Computed density, lattice parameter c and volume per atom across crystals of space group P2_1/m that contain copper

This table collects 9 crystals of space group P2_1/m that contain copper. Their density, lattice parameter c and volume per atom were calculated with UPET at the PET-MAD-S 1.6 level. Unlike the other columns, the mean atomic mass is worked out from the formula alone.

| crystal | density (g/cm³) | c (Å) | volume per atom (Å³) | mean atomic mass (u) |
|---|---|---|---|---|
| Al4CuRu | 4.69 | 8.346 | 16.08 | 45 |
| Ti2AlCu | 5.09 | 8.023 | 15.19 | 47 |
| AlCu | 5.57 | 6.756 | 13.49 | 45 |
| In2CuSn | 7.69 | 8.416 | 22.23 | 103 |
| Al2CuAu | 8.39 | 6.411 | 15.56 | 79 |
| CuAg2Sn | 9.54 | 6.322 | 17.32 | 99 |
| NiCu2Ag | 9.56 | 8.547 | 12.76 | 73 |
| CuPd2Sn | 10.58 | 5.473 | 15.50 | 99 |
| CuAu2Sn | 13.41 | 5.922 | 17.84 | 144 |

As a rule of thumb for this set, the larger the volume per atom, the higher the mean atomic mass, with some exceptions. An example that goes the other way: the volume per atom of Al4CuRu (16.08 Å³) is larger than that of NiCu2Ag (12.76 Å³), and still Al4CuRu has a lower mean atomic mass, 45 u compared with 73 u. If you sort by volume per atom, In2CuSn comes out on top with 22.23 Å³, while NiCu2Ag sits at the bottom with 12.76 Å³.